We calculated the maximum atomic spin moment and gap between filled and empty levels of 7 point defects in crystals that contain bromine at the LDA level with CP2K. The values are listed in the table below. Structural relaxation had been carried out with PBEsol before the present calculations.

| crystal | crystal structure | defect | max. spin moment of an atom (μB) | gap between filled and empty levels (eV) |
|---|---|---|---|---|
| CsBrF4 | Immm | Cs vacancy, cell of 23 atoms | 0.15 | 0.000 |
| CsCdBr3 | P6_3/mmc | Ag-doped, cell of 30 atoms | 0.25 | 0.299 |
| CsGeBr3 | R3m | Al-doped, cell of 35 atoms | 0.30 | 0.000 |
| Rb2IBr | P4/mmm | H interstitial, cell of 33 atoms | 0.59 | 1.529 |
| Na5BrCl4 | R-3m | H interstitial, cell of 31 atoms | 0.59 | 1.173 |
| Cs3Rb3IBr2Cl3 | Cmm2 | Te-doped, cell of 36 atoms | 0.80 | 0.000 |
| CsRbIBr | P4/mmm | 12.5% Te | 0.92 | 0.000 |

The values of maximum atomic spin moment span the interval between 0.15 μB, for the Cs vacancy in CsBrF4, and 0.92 μB, for CsRbIBr with 12.5% Te. Within this set, the maximum atomic spin moment shows no systematic dependence on the gap between filled and empty levels. Taking the 3 entries that contain rubidium separately, we obtain a mean maximum atomic spin moment of 0.77 μB, against 0.32 μB for the rest of the table.